Calculated minimum direct gap, effective electron mass and mean nearest-neighbour distance of crystals that contain sulfur

We calculate the minimum direct gap, effective electron mass and mean nearest-neighbour distance of 15 crystals that contain sulfur with rSCAN, using VASP, and collect the values in the table below.

```
crystal,structure,minimum direct gap (eV),electron mass (mₑ),mean nearest-neighbour distance (Å)
Au2S,Pn-3m,2.438,0.3,2.2847
Ag6AsPS6,R3,1.889,0.5,2.3070
PtS,P4_2/mmc,0.712,1.1,2.3206
ZnS,zinc blende,2.706,0.2,2.3324
Ag6SbPS6,R3,1.866,0.4,2.3552
Ag6BiPS6,R3,1.906,0.4,2.3657
Zn5TeSeS3,Imm2,1.657,0.2,2.3998
NaLaTi2S6,Amm2,0.807,0.7,2.4273
ZrSnSe2S2,P-4,1.448,0.6,2.4643
BeCd2Te2S,I-4m2,1.341,0.2,2.5288
La2SO2,P-3m1,3.568,1.0,2.5386
Tl3AsS3,R3m,1.386,0.4,2.5940
Cd5Se4S,R3m,1.002,0.1,2.6221
HgPbS2,R-3m,1.119,0.2,2.8375
KLaS2,R-3m,3.246,0.7,2.9973
```

KLaS2 has the largest mean nearest-neighbour distance in the table, 2.9973 Å, and Au2S has the smallest, 2.2847 Å. We find no clear connection between the minimum direct gap and the mean nearest-neighbour distance of these crystals. Along the series Ag6AsPS6 2.3070 Å, Ag6SbPS6 2.3552 Å, Ag6BiPS6 2.3657 Å, in which a single element descends its group, each step raises the mean nearest-neighbour distance.